This table collects calculated values for 13 films that contain copper. The properties shown are electron affinity, mean nearest-neighbour distance, surface energy and minimum direct gap, and every value comes from PBEsol calculations in GPAW.

| crystal | crystal structure | film | electron affinity (eV) | mean nearest-neighbour distance (Å) | surface energy (J/m²) | minimum direct gap (eV) |
|---|---|---|---|---|---|---|
| Al2CuSiN4(11-20) | P-6m2 | 6.3 Å | 4.76 | 1.8159 | 1.8 | 0.477 |
| NbCuO3(11-20) | R-3c | 7.7 Å | 4.67 | 1.8712 | 0.9 | 0.978 |
| Cu2O(111) | Pn-3m | 7.4 Å | 4.31 | 1.8415 | 0.9 | 0.595 |
| LuCuS2(11-20) | P3m1 | 7.6 Å | 3.06 | 2.3213 | 0.8 | 1.798 |
| GaCuS2(110) | I-42d | 11.3 Å | 4.14 | 2.2548 | 0.5 | 1.276 |
| Cu2GeS3(010) | Cc | 11.2 Å | 4.62 | 2.2363 | 0.5 | 0.455 |
| YCuTe2(11-20) | P3m1 | 4.3 Å | 3.59 | 2.6216 | 0.5 | 1.508 |
| InCuSeS(010) | Cc | 8.0 Å | 4.39 | 2.3287 | 0.4 | 0.719 |
| Cu2GeSe3(010) | Cc | 11.7 Å | 4.74 | 2.3672 | 0.4 | 0.264 |
| InCuSe2(110) | I-42d | 10.2 Å | 4.48 | 2.4162 | 0.4 | 0.538 |
| GaCuTe2(110) | I-42d | 4.2 Å | 3.80 | 2.5255 | 0.4 | 1.401 |
| InCuTeS(11-20) | R3m | 4.2 Å | 3.99 | 2.3788 | 0.3 | 1.126 |
| ScCuSe2(110) | I-42d | 4.0 Å | 3.75 | 2.4203 | 0.3 | 1.772 |

- The crystal with the largest minimum direct gap is LuCuS2(11-20) (1.798 eV), and the one with the smallest minimum direct gap is Cu2GeSe3(010) (0.264 eV).
- Comparing any two crystals in the table, the one with the larger electron affinity will usually have the smaller minimum direct gap. This is a general pattern rather than a rule without exceptions.
- We can see an exception when we compare NbCuO3(11-20) with Cu2O(111). NbCuO3(11-20) has the larger electron affinity (4.67 eV against 4.31 eV), and yet its minimum direct gap of 0.978 eV is larger than the 0.595 eV of Cu2O(111).